Survey of mean nearest-neighbour distance and surface energy in films with (001) faces

Using LAMMPS with EAM, we computed the mean nearest-neighbour distance and surface energy for a set of 7 films with (001) faces, listed in the table that follows.

```
crystal    crystal structure    film  mean nearest-neighbour distance (Å)  surface energy (J/m²)
Ag(001)                  fcc  10.4 Å                                2.870                  0.702
WMo2(001)             I4/mmm  14.1 Å                                2.737                  2.358
WMo(001)                Imma  17.8 Å                                2.721                  2.399
Nb(001)                  bcc   6.6 Å                                2.714                  2.327
TiCu(001)             P4/nmm   5.8 Å                                2.592                  1.802
Fe(001)                  bcc  21.3 Å                                2.485                  2.464
AlCu(001)               C2/m   4.3 Å                                2.413                  1.438
```

The largest mean nearest-neighbour distance belongs to Ag(001) and the smallest mean nearest-neighbour distance to AlCu(001), with 2.870 Å and 2.413 Å respectively. The surface energy does not follow the mean nearest-neighbour distance in any obvious way here.